## Formation energy, elastic constant C13, mean nearest-neighbour distance and elastic constant C44 across a set of crystals of space group R3m

Here we look at 16 crystals of space group R3m. For each one, the formation energy, elastic constant C13, mean nearest-neighbour distance and elastic constant C44 were computed with PET-OMat-S, using UPET, and the results are collected in the table.

| crystal | formation energy (eV/atom) | C13 (GPa) | mean nearest-neighbour distance (Å) | C44 (GPa) |
|---|---|---|---|---|
| Cd5Te4Se | −0.4849 | 23 | 2.81 | 12 |
| Al3AsSe3 | −0.0680 | 24 | 2.59 | 5 |
| Mg2BeCd2Te5 | −0.5551 | 25 | 2.72 | 12 |
| In8SbAs2P5 | −0.1927 | 29 | 2.61 | 21 |
| Si7Ge2Pb | 0.1585 | 36 | 2.41 | 30 |
| MgZn2Cd2S5 | −0.8461 | 39 | 2.42 | 20 |
| MgCuSe2 | −0.6033 | 40 | 2.46 | 6 |
| Al3Ga4N7 | −0.9090 | 71 | 1.93 | 100 |
| Zn2AuIrGe2 | −0.1565 | 79 | 2.56 | 13 |
| LiFe3Co3Si4 | −0.3828 | 90 | 2.35 | 65 |
| AgPdPt4Sn2 | −0.2269 | 115 | 2.77 | 6 |
| Co2NiIrSi8 | −0.4311 | 119 | 2.32 | 50 |
| CoNi2Pt2 | −0.0239 | 125 | 2.57 | 78 |
| Ta2GaC | −0.5395 | 135 | 2.34 | 124 |
| Hf3VWC5 | −0.6575 | 158 | 2.22 | 203 |
| ZrTa2Nb2N5 | −1.0961 | 256 | 2.21 | 152 |

In this table, elastic constant C44 and mean nearest-neighbour distance tend to pull against each other, with a higher elastic constant C44 in most cases pairing with a smaller mean nearest-neighbour distance. Not every pair follows this rule. In8SbAs2P5 has a higher elastic constant C44 than MgCuSe2 (21 GPa against 6 GPa), yet its mean nearest-neighbour distance is larger: 2.61 Å against 2.46 Å. Group the crystals by whether they contain selenium. The 3 that do have a mean elastic constant C44 of 8 GPa, the others one of 67 GPa.